## Work function and density of states near the Fermi level calculated for films that contain niobium

This table reports the work function and density of states near the Fermi level of 18 films that contain niobium, calculated with PBE using CP2K. Prior to computing the properties, each structure was relaxed with LDA.

| crystal | crystal structure | film | work function (eV) | DOS within 0.2 eV of the Fermi level (states/eV per atom) |
|---|---|---|---|---|
| Ta2NbN3(010) | Ima2 | 4.5 Å | 4.427 | 0.86 |
| NbW(010) | Cmmm | 9.0 Å | 4.600 | 0.86 |
| NbWMo(010) | Fmm2 | 9.0 Å | 4.734 | 0.72 |
| Nb2CN(10-10) | R-3m | 4.5 Å | 4.246 | 0.62 |
| Ti2Ta3NbSi6(100) | – | 10 Å, Nb at the surface | 4.169 | 0.62 |
| TaNbAsP(100) | Imm2 | 6.7 Å | 4.686 | 0.62 |
| TaNbC2(11-20) | R-3m | 4.7 Å | 4.175 | 0.55 |
| NbWB2(010) | Amm2 | 9.6 Å | 4.384 | 0.55 |
| Nb2GaC(10-10) | P6_3/mmc | 13.4 Å | 4.083 | 0.52 |
| TaNbN2(11-20) | P-6m2 | 5.8 Å | 4.243 | 0.52 |
| NbWCN(010) | Cm | 8.7 Å | 4.229 | 0.52 |
| NbN(10-10) | NiAs type | 10.2 Å | 3.563 | 0.48 |
| TaNb2CN2(010) | Immm | 4.4 Å | 3.238 | 0.46 |
| TiNb2Al9(100) | C2/m | 20.4 Å | 4.366 | 0.43 |
| Ta2NbC3(10-10) | P-3m1 | 10.8 Å | 4.284 | 0.40 |
| NbC(001) | rock salt | 17.7 Å | 3.764 | 0.37 |
| TiTaNbC3(11-20) | P3m1 | 9.3 Å | 3.854 | 0.36 |
| NbAlN2(11-20) | R-3m | 4.3 Å | 3.916 | 0.32 |

For Nb2CN(10-10) and Ta2NbC3(10-10), the work function is nearly identical (4.246 eV and 4.284 eV), whereas the density of states near the Fermi level differs markedly (0.62 states/eV per atom and 0.40 states/eV per atom). Moving to entries with a larger work function, one usually finds that the density of states near the Fermi level is higher as well. This does not hold for TiNb2Al9(100) compared with Ti2Ta3NbSi6(100). With a larger work function, 4.366 eV versus 4.169 eV, TiNb2Al9(100) nonetheless has a lower density of states near the Fermi level, 0.43 states/eV per atom versus 0.62 states/eV per atom. The tendency is also broken by Ta2NbC3(10-10) and Nb2GaC(10-10), since Ta2NbC3(10-10), despite its larger work function (4.284 eV, compared with 4.083 eV for Nb2GaC(10-10)), has a density of states near the Fermi level of 0.40 states/eV per atom, which is lower than the 0.52 states/eV per atom of Nb2GaC(10-10). Averaged over the 4 entries that contain tungsten, the density of states near the Fermi level is 0.66 states/eV per atom, whereas the remaining crystals average 0.51 states/eV per atom.